The following table presents the elastic constant C11 and Debye temperature of 13 elemental crystals, as calculated with SCAN using VASP.

```
crystal       C11 (GPa)  elastic Debye temperature (K)
Sn (diamond)       63.4                            205
Al (fcc)          108.6                            375
Zr (fcc)          114.5                            266
Ag (fcc)          138.9                            227
Fe (bcc)          191.0                            259
Cu (fcc)          219.6                            386
Pd (fcc)          227.7                            258
Ta (bcc)          296.1                            242
Ni (fcc)          346.6                            550
Mo (bcc)          496.0                            474
Fe (fcc)          502.7                            729
Ru (fcc)          519.5                            565
Ir (fcc)          714.8                            469
```

The elastic constant C11 and the Debye temperature vary largely in the same direction: a higher elastic constant C11 usually coincides with a higher Debye temperature. Ta and Al do not follow the tendency. The elastic constant C11 is 296.1 GPa for Ta and 108.6 GPa for Al, so higher for Ta, while the Debye temperature of Ta (242 K) is lower than that of Al (375 K).

In the comparison of Pd with Zr, the expected relation is again not observed: Pd shows the higher elastic constant C11 (227.7 GPa versus 114.5 GPa), and yet its Debye temperature of 258 K is lower than the value of 266 K for Zr. Among the crystals in the table, Ir has the highest elastic constant C11, at 714.8 GPa, and Sn has the lowest elastic constant C11, at 63.4 GPa.